The table lists the volume per atom and formation energy of 11 crystals that contain zirconium. All values were calculated with vdW-DF2 in SIESTA.

| crystal | volume per atom (Å³) | formation energy (eV/atom) |
|---|---|---|
| Sr2ZrHfO6 (Pmna) | 14.742 | -3.7845 |
| BaSrZrHfO6 (Pmmm) | 15.389 | -3.7627 |
| Sr2ZrTiO6 (Pmna) | 13.920 | -3.6471 |
| Zr8O13 (R-3) | 15.498 | -3.4748 |
| Ba3Zr2SnO9 (P4/mmm) | 15.880 | -3.3756 |
| Zr2HfGeO8 (Cm) | 14.410 | -3.1613 |
| Sr2ZrRuO6 (Pmna) | 14.158 | -2.9809 |
| ZrHfPb2O6 (Cm) | 15.578 | -2.8700 |
| ZrTiPb2O6 (Cm) | 15.001 | -2.7467 |
| ZrTaC2 (R-3m) | 12.741 | -0.8441 |
| Zr2HfTiSi4 (Pm) | 17.863 | -0.5607 |

The formation energy of Zr2HfTiSi4 is the highest in this set, at -0.5607 eV/atom. At the other end, Sr2ZrHfO6 has a formation energy of -3.7845 eV/atom. Within this set, the volume per atom does not follow the formation energy in any evident way. The 4 crystals that contain strontium have a mean formation energy of -3.5438 eV/atom. For the others, the mean is -2.4333 eV/atom.